This table lists the energy above the bulk, mean nearest-neighbour distance and layer spacing of 10 sheets that contain platinum, calculated with rVV10 in the unnamed code.

| crystal | form | energy above the bulk (J/m²) | mean nearest-neighbour distance (Å) | layer spacing (Å) |
|---|---|---|---|---|
| Pt4SeS3O4 | 2 layers | 1.073 | 2.254 | 4.529 |
| PdPtTe4O10 | 2 layers | 0.914 | 1.947 | 5.074 |
| PtSe2 | 2 layers | 0.544 | 2.561 | 5.314 |
| PtSnSe4 | 2 layers | 0.471 | 2.604 | 5.620 |
| VPtSnS6 | 2 layers | 0.448 | 2.428 | 5.560 |
| PtGeSe2S2 | 2 layers | 0.446 | 2.475 | 5.580 |
| PtMoSeS3 | 3 layers | 0.445 | 2.427 | 6.291 |
| PtSn2Se3S3 | 2 layers | 0.416 | 2.570 | 5.793 |
| Pt2Sn2Se5S3 | 2 layers | 0.409 | 2.545 | 5.780 |
| Pt2Sn3S10 | 2 layers | 0.378 | 2.511 | 5.667 |

On the whole, a higher energy above the bulk goes along with a smaller layer spacing in this table. PtMoSeS3 and Pt2Sn3S10 go against the trend. With 0.445 J/m² against 0.378 J/m², PtMoSeS3 has the higher energy above the bulk, yet its layer spacing of 6.291 Å is larger than the 5.667 Å of Pt2Sn3S10. The mean energy above the bulk is 0.424 J/m² across the 5 crystals that contain tin, compared with 0.684 J/m² across the others. The energy above the bulk ranges from 0.378 J/m² for Pt2Sn3S10 up to 1.073 J/m² for Pt4SeS3O4.